**Effective hole mass and density across crystals that contain tin**

This table covers 9 crystals that contain tin. Their effective hole mass and density were calculated in VASP at the PBE level.

| crystal | structure | hole mass (mₑ) | density (g/cm³) |
|---|---|---|---|
| Ga4SnO8 | C2/m | 2.960 | 5.56 |
| Na2SnCl6 | P4/mnc | 2.595 | 2.39 |
| BaSn2PbO6 | Amm2 | 1.577 | 7.74 |
| SiGeSn2O8 | P-1 | 1.512 | 6.07 |
| BaSn2PbO6 | P4_2/mcm | 1.450 | 7.83 |
| SiGe2SnO8 | Cmm2 | 1.430 | 5.82 |
| MoSnH2O6 | R-3 | 1.141 | 5.70 |
| HfSn3S8 | R-3m | 1.042 | 4.51 |
| Mg3SnPb2Se3S3 | Cm | 0.286 | 5.49 |

Comparing effective hole mass with density across the table reveals no clear pattern. The largest effective hole mass in the table belongs to Ga4SnO8 (2.960 mₑ), the smallest to Mg3SnPb2Se3S3 (0.286 mₑ).